# Ionisation energy, band gap and electron affinity of films with (11-20) faces that contain nitrogen

Using GPAW with PBEsol, we calculated the ionisation energy, band gap and electron affinity for 13 films with (11-20) faces that contain nitrogen. The table shows what came out. The crystal structures had been relaxed with PBE before these calculations.

```json
[
  {"crystal": "InN(11-20)", "crystal structure": "–", "film": "7 Å, In at the surface", "ionisation energy (eV)": 5.437, "band gap (eV)": 0.516, "electron affinity (eV)": 4.921},
  {"crystal": "InBPN(11-20)", "crystal structure": "R3m", "film": "10.2 Å", "ionisation energy (eV)": 4.764, "band gap (eV)": 0.230, "electron affinity (eV)": 4.535},
  {"crystal": "Al3In2N5(11-20)", "crystal structure": "–", "film": "8 Å, In at the surface", "ionisation energy (eV)": 5.013, "band gap (eV)": 0.906, "electron affinity (eV)": 4.107},
  {"crystal": "Al2PN(11-20)", "crystal structure": "R3m", "film": "6.9 Å", "ionisation energy (eV)": 5.309, "band gap (eV)": 1.302, "electron affinity (eV)": 4.007},
  {"crystal": "Al5In2N7(11-20)", "crystal structure": "–", "film": "11 Å, In at the surface", "ionisation energy (eV)": 5.173, "band gap (eV)": 1.289, "electron affinity (eV)": 3.884},
  {"crystal": "GaAlN2(11-20)", "crystal structure": "–", "film": "8 Å, Ga at the surface", "ionisation energy (eV)": 5.760, "band gap (eV)": 2.065, "electron affinity (eV)": 3.695},
  {"crystal": "AlGaAsN(11-20)", "crystal structure": "R3m", "film": "3.6 Å", "ionisation energy (eV)": 5.643, "band gap (eV)": 2.016, "electron affinity (eV)": 3.627},
  {"crystal": "Ga2PN(11-20)", "crystal structure": "R3m", "film": "3.6 Å", "ionisation energy (eV)": 5.738, "band gap (eV)": 2.271, "electron affinity (eV)": 3.467},
  {"crystal": "GaAl3N4(11-20)", "crystal structure": "P3m1", "film": "7.9 Å", "ionisation energy (eV)": 5.719, "band gap (eV)": 2.336, "electron affinity (eV)": 3.383},
  {"crystal": "ScGaN2(11-20)", "crystal structure": "P3m1", "film": "5.1 Å", "ionisation energy (eV)": 4.459, "band gap (eV)": 1.489, "electron affinity (eV)": 2.970},
  {"crystal": "ScAlN2(11-20)", "crystal structure": "–", "film": "9 Å, Al at the surface", "ionisation energy (eV)": 3.833, "band gap (eV)": 0.905, "electron affinity (eV)": 2.928},
  {"crystal": "AlN(11-20)", "crystal structure": "–", "film": "11 Å, Al at the surface", "ionisation energy (eV)": 5.837, "band gap (eV)": 2.945, "electron affinity (eV)": 2.892},
  {"crystal": "BN(11-20)", "crystal structure": "wurtzite", "film": "7.7 Å", "ionisation energy (eV)": 6.577, "band gap (eV)": 3.923, "electron affinity (eV)": 2.654}
]
```

Of the crystals in the table, InN(11-20) has the largest electron affinity, at 4.921 eV, and BN(11-20) has the smallest electron affinity, at 2.654 eV. Crystals with a larger band gap mostly have a smaller electron affinity. The tendency does not hold everywhere. Compare GaAlN2(11-20) and ScAlN2(11-20): the band gap is 2.065 eV for GaAlN2(11-20) and 0.905 eV for ScAlN2(11-20), while the electron affinity is 3.695 eV for GaAlN2(11-20) and 2.928 eV for ScAlN2(11-20), so the electron affinity of GaAlN2(11-20) is larger. Al3In2N5(11-20) (0.906 eV) and ScAlN2(11-20) (0.905 eV) match closely in band gap. In electron affinity they are clearly apart, with 4.107 eV and 2.928 eV. Averaged over the 4 crystals that contain indium, the electron affinity is 4.362 eV. For the rest it is 3.291 eV.